# Work function and mean nearest-neighbour distance of films that contain cobalt

This table collects calculated work function and mean nearest-neighbour distance for 16 films that contain cobalt, obtained with PBEsol in VASP 6.6.1.

```
crystal,crystal structure,film,work function (eV),mean nearest-neighbour distance (Å)
CoSb2O6(100),P4_2/mnm,4.7 Å,6.253,1.9405
CoO(001),rock salt,8.3 Å,4.465,2.0265
Co3B2P(010),–,"11 Å, P at the surface",5.084,2.0521
CoPtSi2(010),Pmc2_1,11.8 Å,4.799,2.2799
CoSi2(111),–,"9 Å, Si at the surface",5.216,2.2864
Co3Mo2Si10(110),–,"10 Å, Mo at the surface",4.877,2.3053
CoNi2PtSi8(100),–,"8 Å, Pt at the surface",4.874,2.3060
Fe4Co(110),I4/m,4.4 Å,4.158,2.3824
TiAl2Co2(110),I4mm,6.0 Å,4.587,2.4065
AlCo(110),–,"10 Å, Al at the surface",4.948,2.4168
CoRu(11-20),R-3m,7.7 Å,4.531,2.4451
AlCoNiRu(110),F-43m,8.1 Å,4.745,2.4476
CoAgIr(100),Imm2,5.4 Å,4.456,2.4631
TiCo(110),CsCl type,16.6 Å,4.167,2.4947
Zr2InCo2(100),P4/mbm,7.1 Å,3.592,2.5653
Ti2Al3Co(010),–,"12 Å, Co at the surface",3.902,2.6130
```

In general, the mean nearest-neighbour distance is smaller where the work function is larger. The tendency does not hold for AlCo(110) and CoO(001). Although AlCo(110) has a larger work function, 4.948 eV against 4.465 eV, its mean nearest-neighbour distance of 2.4168 Å is larger than the 2.0265 Å of CoO(001). With a work function of 4.465 eV, CoO(001) is close to CoAgIr(100) at 4.456 eV. The mean nearest-neighbour distance of CoO(001), 2.0265 Å, differs clearly from the 2.4631 Å of CoAgIr(100).